**Change in volume per atom, distance to the site's neighbours and maximum gap near the Fermi level, computed for point defects in crystals that contain zinc**

Listed here are 14 point defects in crystals that contain zinc with their change in volume per atom, distance to the site's neighbours and maximum gap near the Fermi level. The values come from calculations with PBEsol, run in VASP 6.6.1.

```
crystal     crystal structure                                                                defect  change in volume (%)  mean distance to neighbours (Å)  max. gap near the Fermi level (eV)
ZnHgS2                    R3m                                            Cu-doped, cell of 28 atoms                 -1.23                             2.30                                0.33
NbZn2BiN4                  Pm  Sn-doped, −0.75% biaxial strain in the (010) plane, cell of 32 atoms                 -1.00                             2.20                                0.71
ZnIn2Se4                  I-4                                            Cd-doped, cell of 35 atoms                 -0.61                             2.63                                0.92
HfZnCu2S4                 I-4                                            Co-doped, cell of 32 atoms                 -0.43                             2.24                                0.31
YZnGaO4                   R3m                                            Al-doped, cell of 28 atoms                 -0.10                             1.85                                2.13
Mg3ZnO4                  Pmm2  Al-doped, +0.75% biaxial strain in the (010) plane, cell of 32 atoms                  0.03                             1.89                                1.97
Ba2ZnWO6                Fm-3m                                            Ta-doped, cell of 40 atoms                  0.21                             1.99                                2.83
CdZnS2                   P3m1                                            Mn-doped, cell of 32 atoms                  0.43                             2.39                                1.03
ZnSiO3                    R32                                            Al-doped, cell of 40 atoms                  0.65                             1.92                                3.25
Mg6ZnO7                  C2/m                                            Ga-doped, cell of 42 atoms                  1.55                             2.11                                3.07
MgZnO2                   P3m1                                             F-doped, cell of 36 atoms                  1.83                             2.18                                1.02
Mg2Zn2SeS3                 Cm                     25% Ga, +1.6% biaxial strain in the (10-10) plane                  2.00                             2.45                                1.01
Zn3CdSe2S2               P3m1                                                              8.33% In                  2.87                             2.59                                0.51
InGaZnO4                  R3m                                            Bi-doped, cell of 28 atoms                  5.49                             2.24                                1.11
```

- In most cases, a crystal whose maximum gap near the Fermi level is larger has a smaller distance to the site's neighbours.
- Compared with Co-doped HfZnCu2S4, Cd-doped ZnIn2Se4 has a larger maximum gap near the Fermi level, 0.92 eV against 0.31 eV. Even so, its distance to the site's neighbours of 2.63 Å is larger than that of Co-doped HfZnCu2S4, 2.24 Å.
- Split by whether they contain oxygen, the crystals give mean maximum gaps near the Fermi level of 2.20 eV for the 7 that do and 0.69 eV for the others.
- The maximum gap near the Fermi level ranges from 0.31 eV for Co-doped HfZnCu2S4 to 3.25 eV for Al-doped ZnSiO3.